Calculated outward shift of the neighbours, defect formation energy and maximum shift of a host atom (method PET-MAD-S 1.6, code UPET 0.3.1) are tabulated for 10 point defects in crystals that contain mercury.

```
crystal      crystal structure                                                                               defect  mean outward shift of neighbours (Å)  defect formation energy (eV)  max. shift of a host atom (Å)
MgHgTeSe                   R3m                                                         Se vacancy, cell of 27 atoms                                 -0.12                           2.6                          1.872
Hg2TeSe                    R3m                                                         Te vacancy, cell of 27 atoms                                 -0.46                           1.4                          0.877
CdHgSeS                   Pmm2                                                          S vacancy, cell of 31 atoms                                 -0.15                           2.0                          0.845
MgHgS2                   P-4m2                                                          S vacancy, cell of 31 atoms                                 -0.27                           2.3                          0.790
MgCd2Hg3Te6               P3m1                                           Cd vacancy (site 2 of 2), cell of 35 atoms                                 -0.25                           2.5                          0.364
CdHg3Se4                 P-42m  Hg vacancy (site 2 of 2), −0.5% biaxial strain in the (001) plane, cell of 31 atoms                                 -0.28                           1.9                          0.277
LiHg2Bi                Heusler                                                  Li-on-Hg antisite, cell of 32 atoms                                  0.12                          -0.7                          0.234
Sr3Hg2                  P4/mbm                                           Sr vacancy (4-fold site), cell of 29 atoms                                  0.19                           0.9                          0.211
LaHg                 CsCl type                                                         La vacancy, cell of 31 atoms                                  0.06                           0.6                          0.181
HgCdSe2                    R3m                                                  Cd-on-Hg antisite, cell of 28 atoms                                 -0.02                          -1.0                          0.024
```

- Crystals with a higher defect formation energy tend to have a larger maximum shift of a host atom as well.
- Compare the Cd vacancy in MgCd2Hg3Te6 and the Te vacancy in Hg2TeSe: defect formation energy 2.5 eV and 1.4 eV, maximum shift of a host atom 0.364 Å and 0.877 Å. Despite the higher defect formation energy, the Cd vacancy in MgCd2Hg3Te6 has the smaller maximum shift of a host atom.
- The 3 crystals that contain tellurium have a mean maximum shift of a host atom of 1.038 Å. For the others, the mean is 0.366 Å.
- The Se vacancy in MgHgTeSe has the largest maximum shift of a host atom in the table (1.872 Å), and the Cd-on-Hg antisite in HgCdSe2 has the smallest maximum shift of a host atom (0.024 Å).

Charge state: neutral. Reservoir for exchanged atoms: the pure elements.